**Results for crystals of space group R3m: band gap, mean nearest-neighbour distance and density**

Scope: 10 crystals of space group R3m. Quantities: band gap, mean nearest-neighbour distance and density. All were calculated with PBE+rVV10L in VASP.

<table>
<tr><th>crystal</th><th>band gap (eV)</th><th>mean nearest-neighbour distance (Å)</th><th>density (g/cm³)</th></tr>
<tr><td>GaAlN2</td><td>2.53</td><td>1.9137</td><td>4.7</td></tr>
<tr><td>SrTiO3</td><td>1.99</td><td>2.0685</td><td>5.0</td></tr>
<tr><td>AlGaBi2</td><td>0.00</td><td>2.7718</td><td>6.5</td></tr>
<tr><td>GaAlP2</td><td>1.54</td><td>2.3757</td><td>3.2</td></tr>
<tr><td>MoS2</td><td>0.97</td><td>2.4078</td><td>4.9</td></tr>
<tr><td>Zn2BiBr</td><td>0.00</td><td>2.7018</td><td>5.5</td></tr>
<tr><td>Si4Ge4PbC</td><td>0.00</td><td>2.3201</td><td>4.9</td></tr>
<tr><td>WS2</td><td>1.11</td><td>2.4146</td><td>7.5</td></tr>
<tr><td>In2SbAs</td><td>0.00</td><td>2.7155</td><td>5.5</td></tr>
<tr><td>GaAlAs2</td><td>0.71</td><td>2.4755</td><td>4.4</td></tr>
</table>

Crystals with a larger band gap mostly have a smaller mean nearest-neighbour distance. Compare WS2 and Si4Ge4PbC. Band gap: 1.11 eV and 0.00 eV. Mean nearest-neighbour distance: 2.4146 Å and 2.3201 Å. So WS2 has the larger band gap but the larger mean nearest-neighbour distance.

GaAlN2 1.9137 Å, GaAlP2 2.3757 Å, GaAlAs2 2.4755 Å: one element steps down its group, and the mean nearest-neighbour distance goes up at every step. The mean nearest-neighbour distance ranges from 1.9137 Å for GaAlN2 to 2.7718 Å for AlGaBi2.